This page collects the volumes per atom of 10 crystals that contain barium, as calculated with PBE in the unnamed plane-wave code. No calculation is needed for the mean atomic mass, which is fixed by the chemical formula.

```
crystal            mean atomic mass (u)  volume per atom (Å³)
BaHfH6 (Amm2)                        40                 12.16
BaBe6C3 (Cmmm)                       23                 15.68
CsBaPd4 (F-43m)                     116                 22.47
Ba2F3 (R-3c)                         66                 24.75
BaCaS2 (R-3m)                        60                 27.99
BaPtPbSe3 (P-6m2)                   129                 33.78
Ba2SeS (R-3m)                        96                 34.88
BaS (P6_3/mmc)                       85                 40.03
Ba3Bi2 (P-3m1)                      166                 47.62
CsBa3 (Fm-3m)                       136                 71.17
```

There is a general tendency here: where the volume per atom is larger, the mean atomic mass is usually higher as well. One exception is BaCaS2 against CsBaPd4: BaCaS2 has the larger volume per atom (27.99 Å³ against 22.47 Å³), yet its mean atomic mass is lower, at 60 u compared with 116 u. Likewise, BaS and BaPtPbSe3 do not follow the trend. The volume per atom of BaS is larger, at 40.03 Å³ against 33.78 Å³ for BaPtPbSe3, yet the mean atomic mass of BaS, 85 u, is lower than that of BaPtPbSe3, 129 u.